Worked example with crystals of the Cu3Au type: density and volume per atom

Below you will find 6 crystals of the Cu3Au type. Their density and volume per atom were calculated with PBEsol+D3(BJ), and GPAW was the program used. Unlike the other columns, the mean atomic mass comes from the formula alone, not from the calculations.

| crystal | density (g/cm³) | mean atomic mass (u) | volume per atom (Å³) |
|---|---|---|---|
| BaHg3 | 11.09 | 184.8 | 27.661 |
| LaHg3 | 12.59 | 185.2 | 24.417 |
| InAg3 | 10.76 | 109.6 | 16.909 |
| LiAl3 | 2.36 | 22.0 | 15.454 |
| LiGa3 | 5.84 | 54.0 | 15.357 |
| Cu3Au | 12.95 | 96.9 | 12.427 |

One trend stands out: when the volume per atom is larger, the mean atomic mass is in most cases higher too. Not every pair follows it. Compare LiAl3 and Cu3Au: the volume per atom of LiAl3 is 15.454 Å³, that of Cu3Au is 12.427 Å³, but for the mean atomic mass we find 22.0 u for LiAl3 and 96.9 u for Cu3Au, so the mean atomic mass of LiAl3 is lower. A quick scan shows that the volume per atom ranges from 12.427 Å³ for Cu3Au up to 27.661 Å³ for BaHg3.